This section collects minimum direct gap and effective hole mass for 6 crystals that contain oxygen. The values are results of HLE16 calculations carried out with VASP 6.6.1. Before these calculations, all structures were relaxed with HSE06. Note on the table: the mean atomic mass follows from the formula and is not an output of the calculations.

```
crystal    structure  mean atomic mass (u)  minimum direct gap (eV)  hole mass (mₑ)
Li2LaAlO4       C2/m                  30.5                      2.2            1.69
Zn2GeSnO6         R3                  41.8                      3.2            3.70
LaAlAg2O4       C2/m                  55.7                      2.2            2.99
HfO2          Pca2_1                  70.2                      4.6            2.11
BaO        NiAs type                  76.7                      3.9            1.17
BaPb3O4         I4mm                 102.9                      3.3            3.27
```

When the crystals are compared pairwise, the one with the higher mean atomic mass mostly has the larger minimum direct gap too. Not every pair follows the rule. For BaPb3O4 the mean atomic mass is 102.9 u and for HfO2 it is 70.2 u, yet the minimum direct gap of BaPb3O4 (3.3 eV) is smaller than that of HfO2 (4.6 eV).